**The change in volume per atom and distance to the site's neighbours of point defects in crystals that contain barium**

This table gives calculated change in volume per atom and distance to the site's neighbours for 13 point defects in crystals that contain barium. The method is PBEsol, and the program is VASP.

| crystal | crystal structure | defect | change in volume (%) | mean distance to neighbours (Å) |
|---|---|---|---|---|
| Ba2Sn | Pnma | In-doped, cell of 24 atoms | -1.37 | 3.6826 |
| Ba3Hf2SnO9 | P4/mmm | Sr-doped, cell of 30 atoms | -0.63 | 2.9015 |
| BaSr3F8 | Pm-3m | La-doped, cell of 24 atoms | 0.71 | 2.4777 |
| BaCu2As2 | I4/mmm | Ni-doped, cell of 25 atoms | -0.47 | 2.3531 |
| BaTaO3 | R-3m | 14.3% La, −2% biaxial strain in the (111) plane | 3.83 | 2.2713 |
| BaFe2As2 | I4/mmm | P-doped, cell of 25 atoms | -0.81 | 2.1750 |
| BaSrZrHfO6 | P4/mmm | Sb-doped, cell of 40 atoms | 0.37 | 2.1035 |
| BaTiB2O6 | R-3 | Sb-doped, cell of 40 atoms | 3.23 | 2.0935 |
| BaSr3Cu2O6 | C2 | 25% Li | -0.16 | 2.0659 |
| Ba2NbFeO6 | P4/mmm | 16.7% F | 2.09 | 2.0515 |
| BaSr2Ti3O9 | P-3m1 | Nb-doped, cell of 30 atoms | 1.60 | 1.9823 |
| Ba2HfTiO6 | Amm2 | Ni-doped, cell of 40 atoms | -0.92 | 1.8746 |
| Ba2TiRuO6 | P4/mmm | 8.33% N | 0.31 | 1.8084 |

Knowing the change in volume per atom of a crystal here says little about its distance to the site's neighbours.